## Table of maximum zone-centre phonon frequency without LO shift and Debye temperature for crystals of 5 elements

For 8 crystals of 5 elements, the maximum zone-centre phonon frequency without LO shift and Debye temperature were computed with PBEsol using the unnamed plane-wave code, and the results are given in the table. Values of the mean atomic mass come from the chemical formula alone and are not outputs of the calculations.

```json
[
  {"crystal": "ZnAg2SnSe3S (Cm)", "mean atomic mass (u)": 83.6, "max. phonon at Γ, no LO shift (cm⁻¹)": 303, "elastic Debye temperature (K)": 197.83},
  {"crystal": "ZnAg2GeSe2S2 (Fmm2)", "mean atomic mass (u)": 72.0, "max. phonon at Γ, no LO shift (cm⁻¹)": 338, "elastic Debye temperature (K)": 226.42},
  {"crystal": "AlTlCu2SeS3 (P1)", "mean atomic mass (u)": 66.7, "max. phonon at Γ, no LO shift (cm⁻¹)": 406, "elastic Debye temperature (K)": 270.49},
  {"crystal": "MgCu2SiSe2S2 (Fmm2)", "mean atomic mass (u)": 50.2, "max. phonon at Γ, no LO shift (cm⁻¹)": 462, "elastic Debye temperature (K)": 312.53},
  {"crystal": "BaSrHfTiO6 (Pmmm)", "mean atomic mass (u)": 54.7, "max. phonon at Γ, no LO shift (cm⁻¹)": 789, "elastic Debye temperature (K)": 546.33},
  {"crystal": "CdCu2SiSeO3 (Cm)", "mean atomic mass (u)": 49.3, "max. phonon at Γ, no LO shift (cm⁻¹)": 870, "elastic Debye temperature (K)": 306.63},
  {"crystal": "CdCu3SiSnO8 (R3m)", "mean atomic mass (u)": 41.3, "max. phonon at Γ, no LO shift (cm⁻¹)": 962, "elastic Debye temperature (K)": 341.46},
  {"crystal": "Ca3LiMgB3N6 (R-3m)", "mean atomic mass (u)": 19.1, "max. phonon at Γ, no LO shift (cm⁻¹)": 1762, "elastic Debye temperature (K)": 624.25}
]
```

In most cases, a crystal with a higher Debye temperature than another also has the higher maximum zone-centre phonon frequency without LO shift of the two. The tendency does not hold for MgCu2SiSe2S2 and CdCu2SiSeO3: MgCu2SiSe2S2 has the higher Debye temperature of the two, 312.53 K against 306.63 K, but its maximum zone-centre phonon frequency without LO shift, 462 cm⁻¹, is lower than that of CdCu2SiSeO3, 870 cm⁻¹. Among these crystals, Ca3LiMgB3N6 shows the highest Debye temperature (624.25 K), while ZnAg2SnSe3S shows the lowest (197.83 K). For the 5 crystals that contain selenium, the mean Debye temperature comes to 262.78 K, whereas the other crystals average 504.01 K.